Calculated values of density of states near the Fermi level, density, formation energy and volume per atom are given for 12 crystals that contain indium. All calculations were carried out in the unnamed code at the PBE level.

| crystal | structure | DOS within 0.2 eV of the Fermi level (states/eV per atom) | density (g/cm³) | formation energy (eV/atom) | volume per atom (Å³) |
|---|---|---|---|---|---|
| InCu | R-3m | 0.41 | 7.95 | 0.181 | 18.6 |
| GaInBN3 | I4mm | 0.13 | 6.27 | 0.545 | 10.5 |
| In3Cu3Sn2 | P4mm | 0.43 | 7.69 | 0.122 | 20.9 |
| ErNbInC | P6_3mc | 0.94 | 8.68 | -0.436 | 18.5 |
| GaInSbN3 | I4mm | 0.23 | 7.08 | 0.537 | 13.6 |
| AlInO3 | cubic perovskite | 0.27 | 6.14 | -1.797 | 10.3 |
| AlIn6 | C2/m | 0.46 | 6.51 | 0.060 | 26.1 |
| GaInSbAs | R3m | 0.12 | 5.26 | -0.129 | 30.1 |
| InCu | CsCl type | 0.41 | 8.28 | 0.154 | 17.9 |
| In4Ni | I4/mmm | 0.48 | 7.65 | 0.010 | 22.5 |
| InNi2Sb | P2_1 | 0.47 | 8.55 | -0.010 | 17.2 |
| LaInRh | P-62m | 0.79 | 8.36 | -0.718 | 23.6 |

Of all entries, ErNbInC has the highest density, at 8.68 g/cm³, and GaInSbAs the lowest, at 5.26 g/cm³. The density and the density of states near the Fermi level largely increase together: the higher the density of states near the Fermi level, the higher the density in most cases.

Against this tendency, the density of In4Ni (7.65 g/cm³) is lower than that of InCu (CsCl type) (8.28 g/cm³), even though the density of states near the Fermi level of In4Ni (0.48 states/eV per atom) is higher than that of InCu (CsCl type) (0.41 states/eV per atom). Likewise, a higher density of states near the Fermi level is obtained for AlIn6 than for InCu (R-3m) (0.46 states/eV per atom against 0.41 states/eV per atom), while the density of AlIn6, at 6.51 g/cm³, is lower than the 7.95 g/cm³ computed for InCu (R-3m).